Formation energy and volume per atom in a set of crystals of space group Amm2 that contain silicon

Using the unnamed code with r2SCAN, the formation energy and volume per atom of 6 crystals of space group Amm2 that contain silicon were calculated, and they are listed in the following table. The mean atomic mass in the table is not a calculated result but follows directly from the formula.

```
crystal,mean atomic mass (u),formation energy (eV/atom),volume per atom (Å³)
Al4SiSnO10,26,-2.8687,10.1
Ga4SiSnO10,37,-2.0992,10.9
In4SiSnO10,48,-1.9293,13.2
ZrNbMo2Si8,50,-0.2866,14.9
WMoSi3Ge,73,-0.2716,13.8
WMoSiGe3,88,-0.0689,14.6
```

The formation energy and the volume per atom tend to rise together: a higher formation energy usually goes with a larger volume per atom. An exception is WMoSi3Ge, whose formation energy of −0.2716 eV/atom is higher than that of ZrNbMo2Si8 (−0.2866 eV/atom), while its volume per atom, 13.8 Å³, is smaller than that of ZrNbMo2Si8, 14.9 Å³. The volume per atom ranges from 10.1 Å³ for Al4SiSnO10 to 14.9 Å³ for ZrNbMo2Si8. The volume per atom increases at every step in the series Al4SiSnO10 10.1 Å³, Ga4SiSnO10 10.9 Å³, In4SiSnO10 13.2 Å³, where one element is replaced by the next one down its group. Calculations of this kind cannot tell whether every crystal in this list can actually be made. Some are known only on paper.